# Films that contain oxygen and their calculated electron affinity and minimum direct gap

Below are calculated values of the electron affinity and minimum direct gap for 8 films that contain oxygen, obtained with WC in SIESTA. We took structures that had already been relaxed with PBEsol.

| crystal | crystal structure | film | electron affinity (eV) | minimum direct gap (eV) |
|---|---|---|---|---|
| Ag2O(111) | Pn-3m | 5.4 Å | 4.6 | 0.77 |
| LiNbO3(001) | C2/c | 14.7 Å | 3.1 | 2.84 |
| Y2O3(0001) | R-3c | 5.0 Å | 0.5 | 3.07 |
| ZrTiO4(001) | P2/c | 7.6 Å | 3.5 | 2.41 |
| Ba2LaNbO6(010) | C2/m | 12.1 Å | 1.8 | 3.01 |
| LaYO3(010) | P2_1/m | 5.6 Å | 0.6 | 3.21 |
| La2ScInO6(010) | P2_1/c | 11.7 Å | 2.7 | 3.00 |
| TiO2(001) | I4_1/amd | 12.0 Å | 4.7 | 1.76 |

The largest minimum direct gap in the table belongs to LaYO3(010), at 3.21 eV, while Ag2O(111) has the smallest, at 0.77 eV. As a rule, though not in every case, the crystals with a larger electron affinity are those with a smaller minimum direct gap. LaYO3(010) and Y2O3(0001) run against this tendency. Although the electron affinity of LaYO3(010) is larger, 0.6 eV as against 0.5 eV, its minimum direct gap (3.21 eV) is larger than that of Y2O3(0001) (3.07 eV). For the 3 crystals that contain lanthanum, the mean minimum direct gap comes to 3.07 eV, and for the rest it comes to 2.17 eV.